For this table we took 13 crystals of space group Fmmm and ran EAM calculations in LAMMPS to get their maximum zone-centre phonon frequency without LO shift and minimum optical phonon frequency.

```
crystal    max. phonon at Γ, no LO shift (cm⁻¹)  min. optical phonon at Γ (cm⁻¹)
TaW2                                     200.11                             87.2
Fe2Co3Pt3                                257.08                             56.6
W2Mo3                                    273.45                             85.7
Ta2Mo3                                   265.34                             63.8
FeCo7                                    313.13                            117.9
TiMo6                                    286.86                             60.1
Fe2Co3Ni3                                311.57                            106.8
AgMo4                                    274.71                             56.7
Fe2Co3Pd3                                267.79                             67.8
TaMo6                                    280.97                             60.5
W4Mo3                                    261.93                             58.0
Ag2Mo5                                   275.98                             36.6
WMo2                                     255.55                            124.5
```

Looking down the minimum optical phonon frequency column, WMo2 came out on top with 124.5 cm⁻¹, while Ag2Mo5 was at the other end with 36.6 cm⁻¹. The minimum optical phonon frequencies and maximum zone-centre phonon frequencies without LO shift in the table did not line up in any clear way. Going down the group in the series Fe2Co3Ni3 106.8 cm⁻¹, Fe2Co3Pd3 67.8 cm⁻¹, Fe2Co3Pt3 56.6 cm⁻¹, the minimum optical phonon frequency fell at every step.